## Crystals of two elements and their minimum direct gaps

Calculations with B3LYP, run in VASP, provide the minimum direct gaps of the 10 crystals of two elements listed below. Before the calculations, the structures were relaxed with r2SCAN+D3(BJ). Unlike the other columns, the mean atomic mass is determined by the formula alone and was not calculated.

```
crystal,structure,mean atomic mass (u),minimum direct gap (eV)
CF4,C2/c,17.6,12.10
SiF4,C2/c,20.8,10.52
GeF4,C2/c,29.7,8.23
CCl4,C2/c,30.8,6.28
SnF4,C2/c,38.9,5.07
CBr4,C2/c,66.3,4.39
RuS2,Pnnm,55.1,2.83
RuS2,Pa-3,55.1,2.62
CI4,C2/c,103.9,2.46
Te2C,Pa-3,89.1,2.37
```

Among the crystals in the table, CF4 has the largest minimum direct gap, at 12.10 eV, while Te2C has the smallest, at 2.37 eV. As a rule, those crystals whose minimum direct gap is larger have a mean atomic mass that is lower. Not every pair follows the trend. CBr4, whose minimum direct gap is larger than that of RuS2 (Pa-3) (4.39 eV versus 2.62 eV), has a mean atomic mass of 66.3 u, which is higher than the 55.1 u found for RuS2 (Pa-3).